# Data brief: band gap, lattice parameter b and lattice parameter a of crystals of space group Ima2 that contain selenium

The table lists band gap, lattice parameter b and lattice parameter a for 7 crystals of space group Ima2 that contain selenium. All values were calculated with r2SCAN in the unnamed plane-wave code.

```
crystal,band gap (eV),b (Å),a (Å)
GaInTeSe,0.00,8.4007,6.521
Tl2SeS,0.60,8.0269,6.989
InTlTeSe,0.97,8.4718,7.070
YInTeSe,0.31,8.1717,7.670
PbSeS,0.20,6.3611,7.678
InCuSe2,0.00,8.2204,8.209
ZnCd3SeS3,1.43,8.2467,8.212
```

The lattice parameter a and the band gap show no clear relation in this table. For lattice parameter a, ZnCd3SeS3 leads with 8.212 Å. GaInTeSe comes last with 6.521 Å.